# A comparison of elastic constant C12 and maximum zone-centre phonon frequency without LO shift in crystals that contain carbon

For this report, 15 crystals that contain carbon were studied. Their elastic constant C12 and maximum zone-centre phonon frequency without LO shift, as calculated with PBEsol in the unnamed code, are shown in the table. Calculations of this kind say nothing about whether all of these crystals can be made, and a few of them are known only on paper.

| crystal | C12 (GPa) | max. phonon at Γ, no LO shift (cm⁻¹) |
|---|---|---|
| ZrHfC2 (P4/mmm) | 148.4 | 562.39 |
| Ta2VCN2 (P3m1) | 202.2 | 692.60 |
| Ti4AlInC2 (P-6m2) | 70.5 | 657.58 |
| Si14SnC (P-42m) | 67.9 | 616.14 |
| Nb2MoCN2 (P-6m2) | 230.2 | 694.49 |
| Hf2RuC (P6_3/mmc) | 105.8 | 545.40 |
| Si7SnC8 (P3m1) | 106.7 | 940.18 |
| GaCuC2O6 (R-3) | 98.4 | 1384.48 |
| NbV5C3 (P31m) | 140.3 | 748.94 |
| HfTa3C4 (P4/mmm) | 230.7 | 643.27 |
| HfTa2CN2 (P3m1) | 178.5 | 651.58 |
| HfRuWC (P-6m2) | 170.5 | 662.56 |
| In4C3 (R-3m) | 92.8 | 537.91 |
| Zr2HfC (P6_3/mmc) | 79.4 | 558.19 |
| LiIn2TlC2 (P-6m2) | 39.0 | 1384.00 |

- Among these crystals, the maximum zone-centre phonon frequency without LO shift is highest for GaCuC2O6 (1384.48 cm⁻¹) and lowest for In4C3 (537.91 cm⁻¹).
- Knowing the elastic constant C12 of a crystal here does not say much about its maximum zone-centre phonon frequency without LO shift.
- The mean maximum zone-centre phonon frequency without LO shift is 603.90 cm⁻¹ for the 6 crystals that contain hafnium and 850.70 cm⁻¹ for the others.
- Hf2RuC and Si7SnC8 have nearly the same elastic constant C12 (105.8 GPa and 106.7 GPa), but their maximum zone-centre phonon frequency without LO shift is clearly different, 545.40 cm⁻¹ for Hf2RuC and 940.18 cm⁻¹ for Si7SnC8.